Below are 15 crystals of space group I-4 with their formation energy, volume per atom and density, as calculated using MACE 0.3.16 with MACE-MPA-0+D3(BJ).

<table>
<tr><th>crystal</th><th>formation energy (eV/atom)</th><th>volume per atom (Å³)</th><th>density (g/cm³)</th></tr>
<tr><td>Zr2HfTiO8</td><td>-3.529</td><td>11.176</td><td>6.6</td></tr>
<tr><td>ZrHfTiSiO8</td><td>-3.387</td><td>10.408</td><td>6.3</td></tr>
<tr><td>Zr2TiSiO8</td><td>-3.340</td><td>10.559</td><td>5.1</td></tr>
<tr><td>LuTaSi2O8</td><td>-3.184</td><td>9.823</td><td>7.6</td></tr>
<tr><td>BaCaTiSnO6</td><td>-2.878</td><td>12.781</td><td>5.7</td></tr>
<tr><td>GaPO4</td><td>-2.315</td><td>15.072</td><td>3.0</td></tr>
<tr><td>ZrGeSn2O8</td><td>-2.250</td><td>11.092</td><td>6.6</td></tr>
<tr><td>SiGePb2O8</td><td>-1.666</td><td>11.200</td><td>7.9</td></tr>
<tr><td>Mg2SiGeN4</td><td>-1.037</td><td>11.183</td><td>3.8</td></tr>
<tr><td>NaAl2AgSe4</td><td>-0.807</td><td>24.864</td><td>4.2</td></tr>
<tr><td>LiIn2AgSe4</td><td>-0.637</td><td>26.543</td><td>5.2</td></tr>
<tr><td>LiIn2AuSe4</td><td>-0.575</td><td>26.296</td><td>5.9</td></tr>
<tr><td>In2CuAgSe4</td><td>-0.395</td><td>26.045</td><td>5.7</td></tr>
<tr><td>Ga2HgTe4</td><td>-0.262</td><td>31.698</td><td>6.4</td></tr>
<tr><td>Hg2GeSnAs4</td><td>0.068</td><td>26.974</td><td>6.9</td></tr>
</table>

Crystals with a higher formation energy mostly have a larger volume per atom as well, though not in every case. Compare LuTaSi2O8 with Zr2HfTiO8. The formation energy of LuTaSi2O8 is higher (-3.184 eV/atom against -3.529 eV/atom), yet its volume per atom (9.823 Å³) is smaller than that of Zr2HfTiO8 (11.176 Å³). Formation energy ranges from -3.529 eV/atom for Zr2HfTiO8 up to 0.068 eV/atom for Hg2GeSnAs4.